Table of band gaps for crystals of space group Pm

Using Quantum ESPRESSO 7.5 with LDA, we computed the band gaps of 11 crystals of space group Pm. The results are listed in the table. All crystals had first been relaxed with PBEsol, and these structures were then used for the calculations. The mean atomic mass was not calculated in the runs. It was worked out from the chemical formula.

```
crystal        band gap (eV)  mean atomic mass (u)
CoPd6PtSi8              0.00                 69.83
Ni2PtIrSi4              0.00                 77.13
Pd2PtIrSi4              0.00                 89.06
Hg4Se3S                 0.00                133.92
Pb4TeSeS2               0.37                137.44
Cd4Se3S                 0.42                 89.83
ScAlIn2N4               0.99                 44.70
Rb2S3N2O3               1.08                 34.31
Zn4Se3S                 1.24                 66.31
BaSnC2S2N2Cl2           2.43                 44.31
Si3Ge3N8                3.31                 29.59
```

When the crystals were compared, those with a larger band gap mostly had a lower mean atomic mass. The trend was broken by Cd4Se3S and CoPd6PtSi8: although the band gap of Cd4Se3S (0.42 eV) was larger than that of CoPd6PtSi8 (0.00 eV), its mean atomic mass (89.83 u) was higher than that of CoPd6PtSi8 (69.83 u). A second departure from the tendency appeared for Pb4TeSeS2 against Ni2PtIrSi4. The larger band gap belonged to Pb4TeSeS2 (0.37 eV, compared with 0.00 eV for Ni2PtIrSi4), but the mean atomic mass we calculated for Pb4TeSeS2 (137.44 u) is higher than that for Ni2PtIrSi4 (77.13 u). In the series Zn4Se3S 1.24 eV, Cd4Se3S 0.42 eV, Hg4Se3S 0.00 eV, only one element changed, moving down a group of the periodic table, and the band gap decreased at every step. Calculations with LDA usually give band gaps below the measured values.